### Crystals that contain oxygen: longitudinal speed of sound, electronic permittivity and static permittivity

Here we compare 7 crystals that contain oxygen. For each one the table gives the longitudinal speed of sound, electronic permittivity and static permittivity. The values come from PBE calculations in VASP.

```
crystal           longitudinal speed of sound (km/s)  electronic relative permittivity  static relative permittivity
BaO (rock salt)                                4.455                             4.176                         114.4
TiSnO4 (I-4m2)                                 6.812                             5.380                          95.9
NbBiO4 (P2/c)                                  4.751                             6.812                          62.9
SiGe2SnO8 (Pmmm)                               7.972                             4.376                          16.9
ScAlO3 (R3c)                                   8.825                             4.208                          16.2
SiGe2SnO8 (P2)                                 7.820                             4.484                          15.7
Mg2TiSiO6 (R3)                                 8.989                             4.053                          14.8
```

At the top of the longitudinal speed of sound scale stands Mg2TiSiO6, with 8.989 km/s. At the bottom stands BaO, with 4.455 km/s. As a rule, a higher static permittivity comes with a lower longitudinal speed of sound. The rule is a tendency, not a law. An exception is TiSnO4 against NbBiO4: TiSnO4 has the higher static permittivity of the two (95.9 against 62.9), yet its longitudinal speed of sound of 6.812 km/s is higher than that of NbBiO4 (4.751 km/s). The mean longitudinal speed of sound is 8.260 km/s for the 3 crystals that contain silicon and 6.211 km/s for all others.